Computed Fermi velocity and mean nearest-neighbour distance for crystals of the NiAs type

Below are rSCAN values of Fermi velocity and mean nearest-neighbour distance for 8 crystals of the NiAs type, all calculated with VASP 6.6.1.

\begin{tabular}{lrr}
\hline
crystal & mean Fermi velocity (×10⁵ m/s) & mean nearest-neighbour distance (Å) \\
\hline
NbN & 4.321 & 2.247 \\
VN & 2.442 & 2.061 \\
SiGe & 11.582 & 2.617 \\
ZrN & 4.885 & 2.324 \\
CrN & 3.750 & 2.012 \\
GaAs & 7.727 & 2.675 \\
NiSe & 4.117 & 2.483 \\
NiSb & 6.725 & 2.583 \\
\hline
\end{tabular}

A larger mean nearest-neighbour distance mostly goes with a higher Fermi velocity, though not in every case. Compared with CrN, VN has a larger mean nearest-neighbour distance (2.061 Å versus 2.012 Å) and yet a lower Fermi velocity (2.442 ×10⁵ m/s versus 3.750 ×10⁵ m/s). Of all entries, GaAs has the largest mean nearest-neighbour distance, at 2.675 Å, and CrN the smallest mean nearest-neighbour distance, at 2.012 Å.